For 14 crystals of space group Pm, the effective electron mass, effective hole mass and band gap have been calculated with GLLB-SC, using GPAW 26.7.0. The results are collected in the table below. Prior to these calculations, the crystal structures had been relaxed with rev-vdW-DF2. The column for mean atomic mass requires no calculation, since it is determined by the formula.

| crystal | electron mass (mₑ) | hole mass (mₑ) | band gap (eV) | mean atomic mass (u) |
|---|---|---|---|---|
| Mo4Te5S3 | 0.6 | 1.734 | 0.858 | 93.17 |
| Mo4Te4SeS3 | 0.6 | 1.677 | 0.838 | 89.11 |
| Mo4Te2Se3S3 | 0.6 | 1.216 | 1.114 | 81.01 |
| Mo4TeSe4S3 | 0.7 | 1.149 | 1.059 | 76.96 |
| Mo4Se5S3 | 0.6 | 1.030 | 1.256 | 72.90 |
| Ge7SnSe6S2 | 0.3 | 0.538 | 1.189 | 72.82 |
| Ge8Se7S | 0.3 | 0.488 | 1.319 | 72.87 |
| Ge3PbTeSe2S | 0.4 | 0.487 | 0.401 | 92.84 |
| Ge8TeSe4S3 | 0.3 | 0.485 | 1.274 | 70.04 |
| Ge8Te2Se5S | 0.2 | 0.463 | 1.056 | 78.95 |
| Sn4TeSeS2 | 0.2 | 0.412 | 0.731 | 93.19 |
| Ge3SnSe3S | 0.4 | 0.338 | 1.174 | 75.70 |
| Ge8Te4Se3S | 0.2 | 0.266 | 0.670 | 85.03 |
| Ge2Pb2TeSe3 | 0.3 | 0.257 | 0.721 | 115.52 |

The values of band gap are bounded by those of Ge8Se7S and Ge3PbTeSe2S, at 1.319 eV and 0.401 eV respectively. The table shows a tendency for the band gap to decrease as the mean atomic mass increases, though not without exceptions. One departure from the trend concerns Mo4Te5S3 and Ge8Te4Se3S. With a mean atomic mass of 93.17 u, Mo4Te5S3 lies above Ge8Te4Se3S at 85.03 u, but its band gap, 0.858 eV, is larger than that of Ge8Te4Se3S, 0.670 eV. These calculations leave open whether all of the crystals can actually be made, and some of them have so far existed only on paper.